Crystals that contain mercury: elastic constant C12 and elastic constant C33

Below are elastic constant C12 and elastic constant C33 of 17 crystals that contain mercury. We calculated them with MACE at the MACE-MPA-0 level.

```
crystal      structure  C12 (GPa)  C33 (GPa)
Mn2HgS3           P3m1       33.1      53.93
HgSnSe2           R-3m       45.0      69.32
ZrHgN2            R-3m      146.9     187.42
CaHgGeSe3          P-6       25.4      33.29
BaCaHg2O4       P4/mmm      137.9     118.01
Be2HgS3         P6_3mc       42.6     167.84
CeIn3Hg2Rh       P-4m2       25.3      88.81
HgSnS2            R-3m       67.2      80.84
Hg2BiBr           R-3m       34.9      43.79
CaHgSnSe3          P-6       25.4      25.20
HgPb3Se4          R-3m       84.0      66.10
Zr4CoHg           I422      117.3     160.75
Mn3Al5Cu3Hg       P4mm       79.7      99.51
Be3HgTe2S2         R3m       39.4     123.24
Hg2PbS3          P-3m1       62.8      90.45
Hg2AsBr           R-3m       42.4      51.60
HgGeO3            R-3c      131.3     278.09
```

The elastic constant C33 ranges from 25.20 GPa for CaHgSnSe3 to 278.09 GPa for HgGeO3. In this table, elastic constant C33 and elastic constant C12 tend to rise together. Compare Be3HgTe2S2 (elastic constant C33 123.24 GPa, elastic constant C12 39.4 GPa) with HgPb3Se4 (elastic constant C33 66.10 GPa, elastic constant C12 84.0 GPa). Here the crystal with the higher elastic constant C33 has the lower elastic constant C12.